Density of states near the Fermi level and work function of films that contain tungsten

For 11 films that contain tungsten, the table gives the density of states near the Fermi level and work function. These are calculated values, obtained with PBE in SIESTA.

| crystal | crystal structure | film | DOS within 0.2 eV of the Fermi level (states/eV per atom) | work function (eV) |
|---|---|---|---|---|
| NbWO4(100) | Cmmm | 10.6 Å | 0.49 | 4.4 |
| Ta2WCN2(010) | Amm2 | 9.2 Å | 0.58 | 4.2 |
| Zr2WN3(10-10) | – | 8 Å, W at the surface | 0.63 | 3.7 |
| WMo(010) | Cmmm | 18.0 Å | 0.65 | 4.2 |
| TaWSi2Ge2(100) | C2/m | 8.2 Å | 0.68 | 4.2 |
| Mg5Zn2W7(100) | – | 12 Å, Zn at the surface | 0.68 | 3.3 |
| WPb2(0001) | P6_222 | 12.7 Å | 0.79 | 3.9 |
| W2Mo(001) | I4/mmm | 14.2 Å | 0.83 | 3.4 |
| TaW2(010) | Fmmm | 6.9 Å | 0.92 | 4.6 |
| W3Mo(010) | Immm | 4.5 Å | 0.96 | 4.3 |
| TiW(100) | P2_1/m | 10.9 Å | 1.26 | 2.9 |

Of all the crystals in the table, TiW(100) has the highest density of states near the Fermi level, 1.26 states/eV per atom, and NbWO4(100) the lowest, 0.49 states/eV per atom. Knowing the density of states near the Fermi level of a crystal in this table tells us little about its work function.